Calculated lattice parameter a and formation energy for crystals of space group R32 that contain oxygen

The table lists the lattice parameter a and formation energy of 7 crystals of space group R32 that contain oxygen, calculated with vdW-DF-cx in SIESTA 5.4.2. Unlike the other values, the mean atomic mass comes directly from the formula.

\begin{tabular}{lrrr}
\hline
crystal & mean atomic mass (u) & a (Å) & formation energy (eV/atom) \\
\hline
LuYO3 & 62.37 & 5.7166 & -3.772 \\
YInO3 & 50.34 & 5.6645 & -2.726 \\
AlInO3 & 37.96 & 5.2516 & -2.365 \\
LaYAl2O6 & 37.78 & 5.3359 & -3.664 \\
YScO3 & 36.37 & 5.5776 & -3.792 \\
YAlO3 & 32.78 & 5.3757 & -3.339 \\
AlGaO3 & 28.94 & 4.9419 & -2.589 \\
\hline
\end{tabular}

A larger lattice parameter a tends to come with a higher mean atomic mass. Compare YScO3 and AlInO3. With 5.5776 Å, the lattice parameter a of YScO3 is larger than the 5.2516 Å of AlInO3, yet its mean atomic mass, 36.37 u, is lower than 37.96 u. The mean lattice parameter a is 5.2263 Å among the 4 crystals that contain aluminium and 5.6529 Å among the others. No crystal in the table exceeds the lattice parameter a of LuYO3, 5.7166 Å, and none falls below that of AlGaO3, 4.9419 Å.